This table records the density and minimum optical phonon frequency calculated for 11 crystals that contain phosphorus. SIESTA was used with revPBE throughout.

```
crystal,density (g/cm³),min. optical phonon at Γ (cm⁻¹)
TaNbP2 (Imm2),8.65,153
Ta2NbP3 (P-6),8.29,34
MoP (WC type),7.16,387
InP (wurtzite),4.42,53
InAgPCl (P3m1),4.20,29
InBP2 (P-4m2),4.19,118
GaBP2 (P-4m2),3.61,165
MgSnP2 (P3m1),3.19,75
AlBP2 (P-4m2),2.54,192
Al3P2N (P3m1),2.48,95
K3P (P6_3/mmc),1.63,59
```

No clear relation between the density and the minimum optical phonon frequency was seen in this table. No crystal in the table had a density above that of TaNbP2, which was 8.65 g/cm³, or below that of K3P, which was 1.63 g/cm³. The density increased at every step down the group in the series AlBP2 2.54 g/cm³, GaBP2 3.61 g/cm³, InBP2 4.19 g/cm³.